**Crystals of space group P3m1, calculated density of states near the Fermi level and lattice parameter a**

The table lists the density of states near the Fermi level and lattice parameter a of 15 crystals of space group P3m1, as calculated with rVV10 in the unnamed code.

```
crystal     DOS within 0.2 eV of the Fermi level (states/eV per atom)   a (Å)
Si2GeSnC2                                                       0.316  3.1204
Si2GeC3                                                         0.157  2.8431
ReMoTe2S2                                                       0.527  3.3792
Ti2MoSe2S4                                                      0.343  3.4287
Ga3InSbN3                                                       0.137  3.2390
HfPtTe2Se2                                                      0.178  3.9301
Si2Ge2PbC                                                       0.260  3.2770
Hf2TeSe2S                                                       0.232  3.8038
Si4Ge2SnC3                                                      0.230  3.1643
HfSi3Ge2C2                                                      0.320  3.2423
AlBAsN                                                          0.147  3.0629
PtWSe4                                                          0.217  3.6140
HfC                                                             0.361  3.2518
HfMoTe2Se2                                                      0.381  3.7030
TaC                                                             0.684  3.0493
```

Between density of states near the Fermi level and lattice parameter a, no clear connection can be made out for these crystals.